Worked example: effective hole mass and minimum direct gap of crystals that contain lead

This exercise uses 8 crystals that contain lead. Their effective hole mass and minimum direct gap come from calculations with RPBE in GPAW 26.7.0. All structures were first relaxed. This was done with PBEsol. Note the mean atomic mass column. It is taken from the formula, not from the calculations.

| crystal | structure | mean atomic mass (u) | hole mass (mₑ) | minimum direct gap (eV) |
|---|---|---|---|---|
| Ge2Pb4TeSe4S | Amm2 | 120.8 | 0.19 | 0.60 |
| Mg2Pb4TeSe4S | Amm2 | 112.7 | 0.19 | 0.78 |
| MgPb2SeS2 | P-3m1 | 97.0 | 0.25 | 0.98 |
| HfTiPb2O6 | P4/mmm | 73.7 | 0.45 | 2.40 |
| CdPbTe2 | R3m | 143.7 | 0.47 | 1.50 |
| TiPb3O6 | P4/mmm | 76.5 | 0.57 | 0.85 |
| CaZr2PbO6 | Amm2 | 52.6 | 0.70 | 3.38 |
| Nb2PbO6 | R3 | 54.3 | 2.05 | 2.79 |

The mean effective hole mass is 0.94 mₑ for the 4 crystals that contain oxygen. For the others it is 0.28 mₑ. Sort the crystals by minimum direct gap. The effective hole mass then mostly grows as well. So a larger minimum direct gap tends to mean a larger effective hole mass. Not every pair follows the trend. Take HfTiPb2O6 and TiPb3O6, with a minimum direct gap of 2.40 eV and 0.85 eV. The effective hole mass values are 0.45 mₑ and 0.57 mₑ. So the effective hole mass of HfTiPb2O6 is smaller, against the trend.